## Results for crystals that contain hafnium: volume per atom and density

This table gives calculated values of the volume per atom and density for 13 crystals that contain hafnium. The calculations used PBEsol and were carried out in Quantum ESPRESSO. Of the quantities listed, the mean atomic mass alone is taken from the formula and not from the calculations.

| crystal | structure | mean atomic mass (u) | volume per atom (Å³) | density (g/cm³) |
|---|---|---|---|---|
| HfSi3C4 | Amm2 | 38.85 | 11.694 | 5.52 |
| Zr2HfTi5N4 | Amm2 | 54.69 | 13.333 | 6.81 |
| HfTi2C3 | I4/mmm | 51.71 | 10.768 | 7.97 |
| HfSn3O8 | P-4m2 | 55.22 | 11.320 | 8.10 |
| Zr2HfTi2N5 | R3m | 52.67 | 10.732 | 8.15 |
| ZrHfCo4Ge4 | Cmmm | 79.60 | 14.046 | 9.41 |
| HfSnSe | P4/nmm | 125.39 | 21.049 | 9.89 |
| HfO2 | P2_1/c | 70.16 | 11.415 | 10.21 |
| HfNbMo2N4 | P2/m | 64.92 | 10.434 | 10.33 |
| HfMoGe | I4mm | 115.69 | 16.819 | 11.42 |
| Hf2S | P6_3/mmc | 129.68 | 18.848 | 11.43 |
| HfTaNbC3 | I4mm | 81.40 | 11.348 | 11.91 |
| HfPt4Si3 | Pm | 130.38 | 15.997 | 13.53 |

Among the crystals in the table, HfPt4Si3 has the highest density, at 13.53 g/cm³, and HfSi3C4 has the lowest density, at 5.52 g/cm³. The table shows a tendency for the mean atomic mass to increase along with the density, such that crystals with a higher density mostly have a higher mean atomic mass.

A counterexample is provided by HfNbMo2N4 and ZrHfCo4Ge4. With a density of 10.33 g/cm³, HfNbMo2N4 exceeds the 9.41 g/cm³ of ZrHfCo4Ge4 in this respect, yet its mean atomic mass is lower: 64.92 u, as opposed to 79.60 u for ZrHfCo4Ge4. ZrHfCo4Ge4 has heavier atoms than HfNbMo2N4 and is nevertheless less dense. The explanation lies in the volume per atom, which is 14.046 Å³ for ZrHfCo4Ge4 and 10.434 Å³ for HfNbMo2N4, since density is the ratio of mean atomic mass to volume per atom. Among the crystals in the table, 3 contain titanium. Their mean density is 7.64 g/cm³, compared with 10.18 g/cm³ for the remainder.